### Table of volume per atom and lattice parameter c for crystals of the NiAs type

For 8 crystals of the NiAs type, I ran vdW-DF-cx calculations in SIESTA and collected the volume per atom and lattice parameter c in the table below.

| crystal | volume per atom (Å³) | c (Å) |
|---|---|---|
| TiAl | 16.604 | 9.26 |
| AlCu | 13.519 | 8.22 |
| ZrTe | 23.870 | 7.91 |
| AlRu | 13.929 | 7.84 |
| GeSe | 23.365 | 7.00 |
| SiGe | 18.317 | 5.94 |
| ZrN | 12.416 | 5.67 |
| NiTe | 18.456 | 5.27 |

For this set, knowing the volume per atom tells you little about the lattice parameter c.